## Results for crystals that contain arsenic: density and mean nearest-neighbour distance

The table lists density and mean nearest-neighbour distance for 12 crystals that contain arsenic, calculated with PBE+D3 in VASP 6.6.1. Mean atomic masses come directly from the formulas, not from the calculations.

| crystal | density (g/cm³) | mean atomic mass (u) | mean nearest-neighbour distance (Å) |
|---|---|---|---|
| Mg3As2 (P-3m1) | 3.547 | 44.55 | 2.6575 |
| CdSnAs2 (I-42d) | 5.566 | 95.24 | 2.6381 |
| In3SbAs2 (I-4m2) | 5.488 | 102.68 | 2.7025 |
| Al2SbAs (P-4m2) | 3.957 | 62.66 | 2.5442 |
| AlIn7As6P2 (Pm) | 5.096 | 83.89 | 2.5692 |
| In3AsP2 (P3m1) | 4.957 | 80.22 | 2.5849 |
| Ga4AsP3 (Amm2) | 4.394 | 55.84 | 2.3789 |
| AlB3As4 (P-6m2) | 3.605 | 44.89 | 2.0809 |
| Ga2AsP (R3m) | 4.672 | 61.34 | 2.4004 |
| AlIn2SbAs2 (Imm2) | 5.041 | 88.04 | 2.6168 |
| Al3SbAsP (P3m1) | 3.521 | 51.43 | 2.4557 |
| AlAs (zinc blende) | 3.659 | 50.95 | 2.4673 |

- Where the density is higher, the mean atomic mass is usually higher too.
- One case against the tendency is AlB3As4 versus Al3SbAsP: density 3.605 g/cm³ against 3.521 g/cm³, but mean atomic mass 44.89 u against 51.43 u, so the mean atomic mass of AlB3As4 is lower.
- The density follows from the mean atomic mass in u divided by the volume per atom in Å³, times 1.6605 for g/cm³.
- Crystals that contain indium (4 in all) average 5.146 g/cm³ in density, against 4.115 g/cm³ for the remaining ones.
- Values of density run from 3.521 g/cm³ (Al3SbAsP) up to 5.566 g/cm³ (CdSnAs2).